Here we list effective electron mass, effective hole mass and band gap for 6 crystals of space group Cmmm. The calculations used AM05 and were run in VASP. The structures used here come from an earlier relaxation with PBEsol. The column for mean atomic mass is taken from the formula. No calculation was needed for it.

```
crystal	electron mass (mₑ)	hole mass (mₑ)	band gap (eV)	mean atomic mass (u)
Cs2Ge2BrCl5	0.107	0.1	0.500	67
Cs2Sn2BrCl5	0.121	0.1	0.506	76
Ba2CaTi3O9	0.543	1.1	1.740	40
ZrTi2Pb3O9	0.678	0.5	2.029	64
Sr3Zr2TiO9	0.647	1.4	2.510	42
BaSrHf2O6	0.470	1.2	3.531	68
```

3 crystals in the table contain titanium. Their mean effective hole mass is 1.0 mₑ, against 0.5 mₑ for the rest. Crystals with a larger effective hole mass mostly have a larger band gap as well. There are exceptions. The trend does not hold for Ba2CaTi3O9 and ZrTi2Pb3O9. Effective hole mass: 1.1 mₑ for Ba2CaTi3O9, 0.5 mₑ for ZrTi2Pb3O9. Band gap: 1.740 eV for Ba2CaTi3O9, 2.029 eV for ZrTi2Pb3O9. So Ba2CaTi3O9 has the larger effective hole mass, but its band gap is smaller.